### Data brief: maximum gap near the Fermi level, change in volume per atom and distance to the site's neighbours of point defects in crystals that contain germanium

Using PBE in GPAW 26.7.0, the maximum gap near the Fermi level, change in volume per atom and distance to the site's neighbours were calculated for 15 point defects in crystals that contain germanium, and the results are tabulated below.

```json
[
  {"crystal": "SiGeO4", "crystal structure": "C2", "defect": "F-doped, cell of 36 atoms", "max. gap near the Fermi level (eV)": 3.72, "change in volume (%)": 2.8, "mean distance to neighbours (Å)": 1.7971},
  {"crystal": "Si4GeC5", "crystal structure": "I-4m2", "defect": "Al-doped, cell of 50 atoms", "max. gap near the Fermi level (eV)": 1.35, "change in volume (%)": 0.0, "mean distance to neighbours (Å)": 1.9947},
  {"crystal": "Ge3N4", "crystal structure": "I-43d", "defect": "Sn-doped, cell of 28 atoms", "max. gap near the Fermi level (eV)": 1.26, "change in volume (%)": 2.4, "mean distance to neighbours (Å)": 2.0357},
  {"crystal": "KAgGeF6", "crystal structure": "F-43m", "defect": "Sb-doped, cell of 36 atoms", "max. gap near the Fermi level (eV)": 1.55, "change in volume (%)": 3.9, "mean distance to neighbours (Å)": 2.0545},
  {"crystal": "Si5Ge", "crystal structure": "P2/m", "defect": "10% B", "max. gap near the Fermi level (eV)": 0.37, "change in volume (%)": -7.4, "mean distance to neighbours (Å)": 2.0959},
  {"crystal": "Si9Ge", "crystal structure": "R3m", "defect": "P-doped, cell of 40 atoms", "max. gap near the Fermi level (eV)": 0.26, "change in volume (%)": -0.6, "mean distance to neighbours (Å)": 2.3702},
  {"crystal": "Si2Ge", "crystal structure": "P3m1", "defect": "Al-doped, cell of 24 atoms", "max. gap near the Fermi level (eV)": 0.40, "change in volume (%)": 0.6, "mean distance to neighbours (Å)": 2.4432},
  {"crystal": "SiGe", "crystal structure": "C2/c", "defect": "Ga-doped, cell of 32 atoms", "max. gap near the Fermi level (eV)": 0.47, "change in volume (%)": 0.7, "mean distance to neighbours (Å)": 2.4460},
  {"crystal": "Si5Ge3", "crystal structure": "Cmm2", "defect": "5% Ga", "max. gap near the Fermi level (eV)": 0.36, "change in volume (%)": 0.6, "mean distance to neighbours (Å)": 2.4466},
  {"crystal": "GeSe2", "crystal structure": "I-42d", "defect": "Cl-doped, cell of 24 atoms", "max. gap near the Fermi level (eV)": 0.88, "change in volume (%)": 2.4, "mean distance to neighbours (Å)": 2.4488},
  {"crystal": "Si7Ge", "crystal structure": "Pm", "defect": "As-doped, cell of 32 atoms", "max. gap near the Fermi level (eV)": 0.29, "change in volume (%)": 0.0, "mean distance to neighbours (Å)": 2.4533},
  {"crystal": "Si4Ge", "crystal structure": "Cm", "defect": "In-doped, cell of 30 atoms", "max. gap near the Fermi level (eV)": 0.46, "change in volume (%)": 1.5, "mean distance to neighbours (Å)": 2.5590},
  {"crystal": "SiGeSe2S2", "crystal structure": "C2", "defect": "Br-doped, cell of 36 atoms", "max. gap near the Fermi level (eV)": 0.70, "change in volume (%)": 2.4, "mean distance to neighbours (Å)": 2.6308},
  {"crystal": "Ti2Pt2SiGe", "crystal structure": "R3m", "defect": "Zr-doped, −0.8% biaxial strain in the (0001) plane, cell of 24 atoms", "max. gap near the Fermi level (eV)": 0.82, "change in volume (%)": 0.9, "mean distance to neighbours (Å)": 2.8540},
  {"crystal": "GeTe", "crystal structure": "R3m", "defect": "6.25% Sb", "max. gap near the Fermi level (eV)": 0.30, "change in volume (%)": 0.8, "mean distance to neighbours (Å)": 3.0627}
]
```

The change in volume per atom of Sb-doped KAgGeF6 is the largest in the table, at 3.9 %, and that of Si5Ge with 10% B the smallest, at −7.4 %. As a tendency, a larger change in volume per atom goes with a larger maximum gap near the Fermi level. For In-doped Si4Ge and Al-doped Si4GeC5 the order is different: In-doped Si4Ge has the larger change in volume per atom (1.5 % versus 0.0 %), while its maximum gap near the Fermi level (0.46 eV) is smaller than that of Al-doped Si4GeC5 (1.35 eV). Crystals that contain silicon (11 in the table) average 0.1 % in change in volume per atom, and the rest 2.4 %.